The following table contains the minimum direct gaps of 9 crystals of space group P-4m2. These values were obtained by calculation with r2SCAN0, run in VASP. The crystal structures had been relaxed with PBE before these calculations were made. The mean atomic mass did not come from the calculations. It was obtained directly from the formula of each crystal.

\begin{tabular}{lrr}
\hline
crystal & minimum direct gap (eV) & mean atomic mass (u) \\
\hline
ZrHfO4 & 7.14 & 55.62 \\
NbAlO4 & 4.56 & 30.65 \\
HfSnO4 & 4.56 & 60.20 \\
SiSnC2 & 3.65 & 42.70 \\
GeSiC2 & 3.56 & 31.18 \\
SiPbC2 & 2.63 & 64.83 \\
Al2SbAs & 2.22 & 62.66 \\
Hf2NiPtGe2 & 1.73 & 126.00 \\
Ga2SbAs & 1.25 & 84.03 \\
\hline
\end{tabular}

On the whole, where the minimum direct gap was larger, the mean atomic mass was lower. This tendency did not hold for HfSnO4 and GeSiC2. Although HfSnO4 had the larger minimum direct gap (4.56 eV against 3.56 eV), its mean atomic mass of 60.20 u was higher than the 31.18 u of GeSiC2.